Calculated density and band gap of crystals that contain hydrogen

Calculations with PBE+D3(BJ) in the unnamed code have now been completed for 15 crystals that contain hydrogen, and the table presents the resulting density and band gap.

```
crystal  structure  density (g/cm³)  band gap (eV)
NbH2     CdI2 type             6.12           0.00
HSe12           C2             5.28           0.00
SnH3     ReO3 type             3.32           0.00
Zr4HSe8      P-3m1             5.85           0.00
BiH2     CdI2 type             8.39           0.00
H2Se          P4mm             2.86           0.00
ZrHSe2       P-3m1             6.06           0.00
BaAlSiH       P3m1             3.94           0.72
Na3TeH       Pm-3m             3.28           2.87
LiH      rock salt             0.90           2.90
Na3HSe       Pm-3m             2.83           3.06
HCO2          Pbca             1.91           3.21
HCBr3         P6_3             3.48           3.55
MgH2        rutile             1.49           3.78
HCCl3         Pnma             1.89           4.73
```

An almost identical density, 3.32 g/cm³ for SnH3 and 3.28 g/cm³ for Na3TeH, does not lead to a similar band gap. The values are 0.00 eV and 2.87 eV. In general, the higher the density, the smaller the band gap, with some exceptions. This does not hold for BaAlSiH and H2Se. The density is 3.94 g/cm³ for BaAlSiH and 2.86 g/cm³ for H2Se, while the band gap is 0.72 eV and 0.00 eV, so the band gap of BaAlSiH is larger.

It is generally the case that PBE+D3(BJ) gives band gaps smaller than those measured.